I've put the mean nearest-neighbour distance, formation energy and density of 18 crystals of four elements into the table below. The figures come from r2SCAN+D3(BJ) calculations run in VASP 6.6.1. The mean atomic mass isn't a calculated result, of course: it follows directly from the formula.

```
crystal      structure  mean nearest-neighbour distance (Å)  mean atomic mass (u)  formation energy (eV/atom)  density (g/cm³)
W3MoTe5Se3          Pm                                2.629                126.87                      -0.314              8.7
HfSnTe3S            Pm                                2.721                118.68                      -0.716              6.4
ReW3Te4S4           Pm                                2.535                114.70                      -0.357              8.6
Hf3Te2Se2S2         C2                                2.630                112.53                      -1.467              7.0
Ta2W2Se7S           Pm                                2.527                109.54                      -0.790              8.6
GeSnTeSe         P-6m2                                2.730                 99.48                      -0.144              4.8
Bi4SeS3Cl4          Pm                                2.735                 96.07                      -0.825              6.0
GaHgSeS          P-6m2                                2.452                 95.34                      -0.293              5.9
ZrHf2Te2S4        C2/m                                2.606                 92.40                      -1.576              5.9
Ga2In2TeSe3       P3m1                                2.598                 91.70                      -0.580              5.3
WMoSe3S             Pm                                2.465                 91.46                      -0.766              7.6
Ta2WMoS8          Pmm2                                2.432                 74.85                      -1.122              6.7
ZrSnSe2S2           Cm                                2.601                 72.00                      -1.052              4.8
Nb2PdSe3S3          Cm                                2.440                 69.48                      -0.927              5.6
NbMoSe2S2           Cm                                2.460                 68.49                      -1.008              5.8
TaReMo2S8         P2/m                                2.417                 67.96                      -0.771              6.2
Ga2InAsN2         P3m1                                2.097                 59.53                      -0.186              6.1
TiZnAs2S8           C2                                2.197                 43.30                      -0.533              3.2
```

The mean nearest-neighbour distance ranges from 2.097 Å for Ga2InAsN2 up to 2.735 Å for Bi4SeS3Cl4. On the whole, crystals with a larger mean nearest-neighbour distance also have a higher mean atomic mass, though not without exceptions. ZrSnSe2S2 goes against this: its mean nearest-neighbour distance is larger than that of GaHgSeS (2.601 Å against 2.452 Å), yet its mean atomic mass is lower (72.00 u against 95.34 u). There's a further case with Bi4SeS3Cl4 and W3MoTe5Se3. Of the two, Bi4SeS3Cl4 has the larger mean nearest-neighbour distance, 2.735 Å compared with 2.629 Å, but its mean atomic mass of 96.07 u is lower than the 126.87 u of W3MoTe5Se3.